## Table of formation energy, density of states at the Fermi level and volume per atom for crystals that contain titanium

Each of the 15 crystals that contain titanium in the table has its formation energy, density of states at the Fermi level and volume per atom from a calculation with r2SCAN, run in the unnamed code.

```
crystal       structure  formation energy (eV/atom)  DOS at the Fermi level (states/eV per atom)  volume per atom (Å³)
TiNb3N4            Imm2                       -1.39                                          0.5                  10.6
ZrTiN2           P4/mmm                       -1.87                                          0.4                  10.9
Ti2N           I4_1/amd                       -1.45                                          0.4                  12.6
Ba2TiRuO6         Fm-3m                       -2.73                                          0.2                  12.8
Ti3Ni3SiGe2       P-62m                       -0.73                                          0.6                  13.4
TiWSi4             F222                       -0.40                                          0.3                  13.7
Ti4In2CO          P-3m1                       -1.13                                          0.5                  14.7
Ti3W3SiGe2        P-62m                       -0.42                                          0.8                  15.4
Ti2CuAg            P4mm                       -0.08                                          0.6                  15.5
TiGe2              Immm                       -0.23                                          0.5                  16.0
Ti2NiSn            Ama2                       -0.25                                          0.8                  16.3
Ti3Au        Cu3Au type                       -0.27                                          1.7                  16.7
TiTa          CsCl type                        0.14                                          2.1                  17.4
TiTa               Cmmm                        0.08                                          1.7                  17.5
MgTiTlAg          F-43m                        0.06                                          0.7                  19.2
```

Of all entries, TiTa (CsCl type) shows the highest density of states at the Fermi level and Ba2TiRuO6 the lowest density of states at the Fermi level. Crystals with a larger volume per atom mostly have a higher density of states at the Fermi level as well. The tendency does not hold for TiWSi4 and TiNb3N4. The volume per atom of TiWSi4 is larger (13.7 Å³ against 10.6 Å³), but its density of states at the Fermi level is lower (0.3 states/eV per atom against 0.5 states/eV per atom).